## Films that contain cobalt: surface energy and mean nearest-neighbour distance

The table below contains 13 films that contain cobalt. For each of them it gives the surface energy and mean nearest-neighbour distance, which were calculated with MACE-MPA-0 using MACE.

| crystal | crystal structure | film | surface energy (J/m²) | mean nearest-neighbour distance (Å) |
|---|---|---|---|---|
| Al2CoRu(110) | P4/mmm | 6.2 Å | 2.1 | 2.49 |
| CoNiSi2(010) | Pmc2_1 | 11.7 Å | 3.0 | 2.26 |
| CoRh(10-10) | NiAs type | 4.6 Å | 1.9 | 2.50 |
| CoPdSi2(001) | P2_1 | 4.7 Å | 1.1 | 2.38 |
| CoW(11-20) | WC type | 5.4 Å | 2.7 | 2.45 |
| CoCuTe4(001) | P2_1/c | 9.5 Å | 0.3 | 2.56 |
| CoGe(110) | CsCl type | 10.2 Å | 0.5 | 2.44 |
| CoNiSiGe(010) | Pmn2_1 | 10.6 Å | 1.7 | 2.32 |
| Fe2CoNi(110) | P4/mmm | 6.2 Å | 2.1 | 2.43 |
| CoNiS2(10-10) | P-3m1 | 11.6 Å | 0.3 | 2.26 |
| V2MnCo(110) | P4/mmm | 6.1 Å | 2.3 | 2.44 |
| Co3W(0001) | P6_3/mmc | 4.1 Å | 2.5 | 2.46 |
| Co2Pd(110) | I4/mmm | 7.5 Å | 1.8 | 2.41 |

The surface energy does not follow the mean nearest-neighbour distance in any clear way here. Although CoGe(110) and Fe2CoNi(110) are almost equal in mean nearest-neighbour distance (2.44 Å against 2.43 Å), the surface energy of CoGe(110) is 0.5 J/m² and that of Fe2CoNi(110) is 2.1 J/m².